We report the band gap, density and lattice parameter a of 6 crystals of space group P-6m2 that contain nitrogen. Every value results from a calculation with r2SCAN+D4 in the unnamed code.

| crystal | band gap (eV) | density (g/cm³) | a (Å) |
|---|---|---|---|
| AlB2N3 | 0.000 | 2.272 | 2.71 |
| GaBSbN | 0.000 | 4.717 | 3.48 |
| Ga2PN | 0.000 | 4.368 | 3.62 |
| GaBAsN | 0.299 | 4.016 | 3.27 |
| GaBPN | 0.405 | 3.155 | 3.18 |
| B2PN | 0.562 | 2.072 | 2.91 |

The density and the lattice parameter a follow a common trend: where the density is higher, the lattice parameter a is usually larger too. AlB2N3 and B2PN illustrate a departure: the density is 2.272 g/cm³ for AlB2N3 and 2.072 g/cm³ for B2PN, but the lattice parameter a of AlB2N3 (2.71 Å) is smaller than that of B2PN (2.91 Å). Along the series GaBPN 3.18 Å, GaBAsN 3.27 Å, GaBSbN 3.48 Å, only one element changes, moving down a group, and the lattice parameter a rises at each step.